In this experiment 8 films that contain zinc were calculated with PBEsol in GPAW 26.7.0, and their electron affinity and band gap are set out below.

```
crystal          crystal structure                     film  electron affinity (eV)  band gap (eV)
MgZnPI(11-20)                 P3m1                    4.3 Å                   3.355          2.246
Zn2CdSeS2(100)               I-4m2                    7.9 Å                   4.003          1.821
Mg3ZnSn2O6(100)                  –  13 Å, Sn at the surface                   3.338          1.709
ZnSnO3(001)                   C2/m                   22.6 Å                   6.041          1.702
Zn3TeSeS(100)                 Imm2                    6.1 Å                   3.787          1.472
MgZnO2(110)                 P4/mmm                   10.6 Å                   3.281          1.284
SrZnAsF(100)                P4/nmm                    8.1 Å                   2.589          1.066
ZnSiP2(11-20)                  R3m                    7.5 Å                   4.820          0.514
```

Between band gap and electron affinity the table reveals no consistent trend. The electron affinity ranges from 2.589 eV for SrZnAsF(100) to 6.041 eV for ZnSnO3(001).